## Calculated values: volume per atom and elastic constant C12 of crystals that contain tellurium

All values below are calculated results, not measurements: volume per atom and elastic constant C12 of 7 crystals that contain tellurium, obtained with PBE using VASP.

```
crystal,volume per atom (Å³),C12 (GPa)
CaTe2 (Pa-3),36.6,19.8
MgHgTe2 (P3m1),35.7,28.3
MgTe (wurtzite),34.5,28.0
InCuTe2 (P3m1),31.3,32.8
SnPbTeS (P4/mmm),30.7,43.7
MgZn2Te2Se (P3m1),28.9,28.6
BeTe (wurtzite),22.8,32.3
```

Volume per atom ranges from 22.8 Å³ for BeTe to 36.6 Å³ for CaTe2. Volume per atom and elastic constant C12 run against each other here: a larger volume per atom mostly comes with a lower elastic constant C12. InCuTe2 goes against this: its volume per atom is larger than that of MgZn2Te2Se (31.3 Å³ against 28.9 Å³), yet its elastic constant C12 is higher (32.8 GPa against 28.6 GPa). Volumes from PBE tend to come out a little large, which makes the densities a little low.